Calculated volume per atom and density of crystals that contain oxygen

The volume per atom and density of 15 crystals that contain oxygen were computed with SevenNet 0.13.0, using SevenNet-0, and are shown in the following table. The mean atomic mass column needs no calculation, since it follows from the formula alone.

```
crystal      structure  volume per atom (Å³)  density (g/cm³)  mean atomic mass (u)
HfPbO3            Pnma                  14.1            10.19                    87
Hf3PbO8           Immm                  13.1             9.19                    73
AlAg3O3            R32                  15.2             6.21                    57
HfNbO4          P2_1/c                  12.6             7.39                    56
BaGeO3      P2_12_12_1                  17.8             4.80                    52
ScGe2BiO6         Amm2                  15.3             5.37                    50
HfNb3O8           C222                  13.5             5.98                    49
HfGe2SnO8         P2/m                  11.2             7.08                    48
CaTi2PbSO5        Amm2                  15.2             4.98                    46
SrCaNb2O6        I-42m                  13.2             5.17                    41
ZrMnO3             R-3                  12.8             5.04                    39
ZrGe3O8           Immm                  10.7             5.66                    36
Mg3ZnSO3          Amm2                  11.5             3.95                    27
TiVO4          P-42_1m                  10.6             4.24                    27
ZrTiSi2O8        I-4m2                  10.7             4.19                    27
```

Crystals with a higher mean atomic mass mostly have a larger volume per atom as well. Compare HfNbO4 with CaTi2PbSO5. The mean atomic mass of HfNbO4 is higher (56 u against 46 u), while its volume per atom is smaller (12.6 Å³ against 15.2 Å³), contrary to the tendency. We also find the tendency broken for HfPbO3 relative to BaGeO3. Even though the mean atomic mass of HfPbO3 is higher (87 u, against 52 u for BaGeO3), the computed volume per atom of HfPbO3, 14.1 Å³, is smaller than the 17.8 Å³ obtained for BaGeO3. The mean volume per atom is 11.4 Å³ for the 3 crystals that contain zirconium and 13.6 Å³ for all others.